# Computed band gaps for crystals of space group Cm

The table lists the calculated band gaps of 11 crystals of space group Cm, obtained at the AM05 level with VASP. The calculations started from structures that had already been relaxed with PBE. The average atomic mass came from the formula alone, not from the calculations.

| crystal | mean atomic mass (u) | band gap (eV) |
|---|---|---|
| Ge2BiSbTe5 | 124 | 0.351 |
| Ge2SnTe2S | 92 | 0.576 |
| Al2Ga2InSb5 | 92 | 0.227 |
| MnFe4Pd11 | 91 | 0.000 |
| Si3Ge8Sn2Pb | 79 | 0.000 |
| Al2Ga2InSbAs4 | 73 | 0.266 |
| Al5GaAs6 | 55 | 1.081 |
| In2SiGeO7 | 40 | 2.261 |
| Ga2SiGeO7 | 32 | 2.518 |
| TiSiC2 | 25 | 0.948 |
| Al2SiGeO7 | 24 | 3.499 |

Where the mean atomic mass was higher, the band gap was usually smaller. A counterexample came from Ge2BiSbTe5 and Si3Ge8Sn2Pb: with 124 u the mean atomic mass of Ge2BiSbTe5 was higher than the 79 u of Si3Ge8Sn2Pb, but its band gap of 0.351 eV was larger than 0.000 eV. Ge2SnTe2S and Al2Ga2InSbAs4 likewise went against the trend. With 92 u, Ge2SnTe2S had a higher mean atomic mass than Al2Ga2InSbAs4 with 73 u, while the band gap of Ge2SnTe2S, 0.576 eV, was larger than that of Al2Ga2InSbAs4, 0.266 eV. Among the 3 crystals that contain oxygen, the band gap averaged 2.759 eV, against 0.431 eV among the rest.